Calculations with PBEsol in VASP provide the elastic constant C33 and bulk modulus of 9 crystals that contain cadmium, which are given in the table below.

| crystal | structure | C33 (GPa) | bulk modulus (GPa) |
|---|---|---|---|
| MgZnCd2Te4 | P-4m2 | 55 | 42 |
| ZnCd3Te4 | P-4m2 | 58 | 44 |
| Cd4TeS3 | P-4m2 | 65 | 56 |
| CdSiSb2 | I-42d | 69 | 52 |
| ZnCd3Te2Se2 | P3m1 | 84 | 48 |
| InCd2CuS4 | I-42m | 87 | 68 |
| Cd2SiSnP4 | I-4 | 97 | 73 |
| MgZn3CdS5 | R3m | 128 | 69 |
| MgZn2CdO4 | P3m1 | 195 | 126 |

MgZn2CdO4 shows the highest bulk modulus in the table (126 GPa), while the lowest belongs to MgZnCd2Te4 (42 GPa). On the whole, the crystals with the higher bulk modulus are also those with the higher elastic constant C33. An exception is Cd4TeS3. Its bulk modulus of 56 GPa exceeds the 48 GPa of ZnCd3Te2Se2, but its elastic constant C33, 65 GPa, is lower than that of ZnCd3Te2Se2, 84 GPa. The 4 crystals that contain tellurium have a mean bulk modulus of 48 GPa, while the others have one of 78 GPa.